## Density and volume per atom for a set of crystals of space group I4/mmm

Below, 10 crystals of space group I4/mmm are listed together with their density and volume per atom. All values were computed in the unnamed plane-wave code with r2SCAN.

```
crystal        density (g/cm³)  volume per atom (Å³)
BaNi2As2                  6.69                20.083
LaGa2Pd2                  8.28                19.706
TiAu8                    17.23                17.390
InCuAu2                  14.00                16.970
Al4Ag3                    6.23                16.421
HfSi2                     8.16                15.915
Al7Pt                     5.18                15.373
Ba4Zr2HfPbO12             7.25                14.987
Zn3Ru                     9.18                13.440
Cd2SiO4                   7.21                10.434
```

- The density ranges from 5.18 g/cm³ for Al7Pt to 17.23 g/cm³ for TiAu8.
- The volume per atom shows no systematic dependence on the density for these crystals.
- The relation used here is that density is mean atomic mass divided by volume per atom. The factor 1.6605 converts from u/Å³ to g/cm³.
- A similar density does not imply a similar volume per atom: Ba4Zr2HfPbO12 and Cd2SiO4 agree closely in density (7.25 g/cm³ and 7.21 g/cm³), yet their volumes per atom are 14.987 Å³ and 10.434 Å³.